The table below lists the mean nearest-neighbour distance and work function of 9 single layers that contain selenium, calculated with PBE in GPAW.

| crystal | mean nearest-neighbour distance (Å) | work function (eV) |
|---|---|---|
| Se3Br | 2.3352 | 5.25 |
| TiW2SnSe4S4 | 2.4870 | 5.61 |
| VWSe4 | 2.5210 | 5.34 |
| NbMoSe4 | 2.5631 | 5.49 |
| HfMoSe4 | 2.5941 | 5.66 |
| Hf3TaSe7S | 2.6005 | 4.97 |
| Zr2Ti2Te3Se5 | 2.6322 | 5.05 |
| Hf3TeSe5 | 2.7001 | 4.93 |
| ZrSnSe4 | 2.7104 | 5.87 |

The mean nearest-neighbour distance ranged from 2.3352 Å for Se3Br to 2.7104 Å for ZrSnSe4. No clear trend linked the mean nearest-neighbour distance to the work function in this set of crystals.